**The change in volume per atom, maximum gap near the Fermi level and distance to the site's neighbours of silver-doped crystals**

Below are 10 silver-doped crystals. For each, the change in volume per atom, maximum gap near the Fermi level and distance to the site's neighbours were calculated. The calculations used PBEsol in VASP.

| crystal | crystal structure | defect | change in volume (%) | max. gap near the Fermi level (eV) | mean distance to neighbours (Å) |
|---|---|---|---|---|---|
| In2CdSe4 | P-42m | Ag-doped, cell of 28 atoms | -0.773 | 0.673 | 2.58 |
| Na2MgZnAs2 | P-4m2 | Ag-doped, −2% biaxial strain in the (001) plane, cell of 24 atoms | 0.912 | 0.389 | 2.79 |
| Cd4Te3Se | R3m | Ag-doped, cell of 32 atoms | -0.889 | 0.467 | 2.68 |
| Mg2SiSnN4 | I-4 | Ag-doped, cell of 32 atoms | 0.926 | 1.008 | 2.22 |
| Cd5Se4S | R3m | Ag-doped, cell of 30 atoms | -0.808 | 0.229 | 2.57 |
| CdSiAs2 | I-42d | Ag-doped, cell of 32 atoms | -0.619 | 0.549 | 2.55 |
| CdTe | zinc blende | Ag-doped, cell of 32 atoms | -0.930 | 0.606 | 2.73 |
| Zn6TeSeS4 | R3 | Ag-doped, cell of 24 atoms | 0.797 | 1.375 | 2.53 |
| MgF2 | P4_2/mnm | Ag-doped, −2.4% biaxial strain in the (001) plane, cell of 24 atoms | 3.371 | 3.925 | 2.17 |
| ZnO | P4_2/mnm | Ag-doped, cell of 32 atoms | 1.713 | 0.381 | 2.20 |

The change in volume per atom tends to fall as the distance to the site's neighbours rises. It is mostly smaller where the distance to the site's neighbours is larger. Ag-doped Na2MgZnAs2 is an exception. Its distance to the site's neighbours is larger than that of Ag-doped Cd5Se4S, 2.79 Å against 2.57 Å. Yet its change in volume per atom is larger, 0.912 % against -0.808 %.